Calculated band gap and ionisation energy of films that contain lutetium

Listed are 8 films that contain lutetium together with their band gap and ionisation energy. The values were calculated in VASP with LDA.

| crystal | crystal structure | film | band gap (eV) | ionisation energy (eV) |
|---|---|---|---|---|
| LuAl3O6(0001) | – | 9 Å, Lu at the surface | 0.8 | 2.26 |
| LuScAl2N4(110) | – | 8 Å, Lu at the surface | 0.7 | 2.71 |
| LuScAlN3(010) | Imm2 | 9.0 Å | 0.4 | 3.80 |
| LuScO3(11-20) | P3m1 | 5.1 Å | 2.6 | 4.52 |
| LaLuO3(100) | Pnma | 11.8 Å | 3.2 | 5.63 |
| NaLuS2(11-20) | R-3m | 3.8 Å | 3.0 | 5.97 |
| Li2LuCl5(100) | I4/m | 4.0 Å | 1.9 | 6.91 |
| LuTaO4(010) | Pc | 15.1 Å | 3.7 | 7.68 |

The ionisation energy and the band gap tend to increase together: where the ionisation energy is higher, the band gap is mostly larger too. An exception is LuScAlN3(010) compared with LuAl3O6(0001): its ionisation energy is higher, 3.80 eV against 2.26 eV, yet its band gap, 0.4 eV, is smaller than the 0.8 eV of LuAl3O6(0001). Another case of this kind concerns Li2LuCl5(100) and LaLuO3(100). The ionisation energy of Li2LuCl5(100) is higher, at 6.91 eV as opposed to 5.63 eV, while its band gap is smaller, with 1.9 eV for Li2LuCl5(100) and 3.2 eV for LaLuO3(100).